### Crystals that contain bismuth and their calculated volume per atom, Poisson's ratio and elastic constant C13

The following table presents calculated values of the volume per atom, Poisson's ratio and elastic constant C13 for 10 crystals that contain bismuth. The calculations were performed in SevenNet with SevenNet-0.

```json
[
  {"crystal": "LiBiO3", "structure": "R-3", "volume per atom (Å³)": 13.06, "Poisson's ratio": 0.38, "C13 (GPa)": 19.9},
  {"crystal": "TlBiF4", "structure": "P-42_1m", "volume per atom (Å³)": 22.80, "Poisson's ratio": 0.38, "C13 (GPa)": 27.5},
  {"crystal": "La4BiSb", "structure": "I4mm", "volume per atom (Å³)": 33.65, "Poisson's ratio": 0.37, "C13 (GPa)": 42.9},
  {"crystal": "NbSi2BiO8", "structure": "I-4m2", "volume per atom (Å³)": 11.96, "Poisson's ratio": 0.37, "C13 (GPa)": 139.1},
  {"crystal": "Li2Cu4BiAsO8", "structure": "P4mm", "volume per atom (Å³)": 12.39, "Poisson's ratio": 0.36, "C13 (GPa)": 44.7},
  {"crystal": "CoSnBi2O6", "structure": "R3", "volume per atom (Å³)": 13.90, "Poisson's ratio": 0.35, "C13 (GPa)": 43.5},
  {"crystal": "Y2ScBiO6", "structure": "R3", "volume per atom (Å³)": 14.70, "Poisson's ratio": 0.34, "C13 (GPa)": 99.0},
  {"crystal": "Na6BiSb", "structure": "P-6m2", "volume per atom (Å³)": 30.92, "Poisson's ratio": 0.34, "C13 (GPa)": 9.3},
  {"crystal": "SrCaBi", "structure": "I4/mmm", "volume per atom (Å³)": 37.06, "Poisson's ratio": 0.32, "C13 (GPa)": 16.7},
  {"crystal": "Li2TaBiO6", "structure": "R3", "volume per atom (Å³)": 11.47, "Poisson's ratio": 0.22, "C13 (GPa)": 56.8}
]
```

The volume per atom ranges from 11.47 Å³ for Li2TaBiO6 to 37.06 Å³ for SrCaBi. On the whole, the elastic constant C13 is lower where the volume per atom is larger. La4BiSb departs from this tendency: its volume per atom is larger than that of LiBiO3 (33.65 Å³ against 13.06 Å³), yet its elastic constant C13 is higher (42.9 GPa against 19.9 GPa). Averaged over the 6 crystals that contain oxygen, the volume per atom is 12.91 Å³. For the others, the mean is 31.11 Å³.